Comparing band gap and mean nearest-neighbour distance in crystals of space group Pm that contain oxygen

The table below collects the band gap and mean nearest-neighbour distance for 8 crystals of space group Pm that contain oxygen, computed with PBEsol in VASP. Keep in mind that the mean atomic mass is not an output of the calculations, because the formula fixes it.

<table>
<tr><th>crystal</th><th>band gap (eV)</th><th>mean atomic mass (u)</th><th>mean nearest-neighbour distance (Å)</th></tr>
<tr><td>Hf2TiWO8</td><td>0.00</td><td>59.72</td><td>1.994</td></tr>
<tr><td>CdPbSe2O6</td><td>2.84</td><td>57.35</td><td>1.878</td></tr>
<tr><td>Zn3CdO4</td><td>0.25</td><td>46.57</td><td>1.991</td></tr>
<tr><td>Zr2TiWO8</td><td>0.00</td><td>45.18</td><td>2.002</td></tr>
<tr><td>BiSbP2O8</td><td>3.62</td><td>43.39</td><td>1.642</td></tr>
<tr><td>TaNbAs2O10</td><td>0.66</td><td>41.69</td><td>1.839</td></tr>
<tr><td>ZrHfV2O8</td><td>0.00</td><td>41.63</td><td>1.867</td></tr>
<tr><td>Ge2SeSO6</td><td>2.59</td><td>35.23</td><td>1.714</td></tr>
</table>

In mean nearest-neighbour distance, CdPbSe2O6 and ZrHfV2O8 are almost level, 1.878 Å against 1.867 Å. In band gap they are clearly apart, 2.84 eV against 0.00 eV. As a rough rule in this table, a larger mean nearest-neighbour distance goes along with a smaller band gap, with some exceptions. Not every pair fits. With 1.878 Å, CdPbSe2O6 has a larger mean nearest-neighbour distance than TaNbAs2O10 (1.839 Å), and still its band gap of 2.84 eV is larger than that of TaNbAs2O10, 0.66 eV.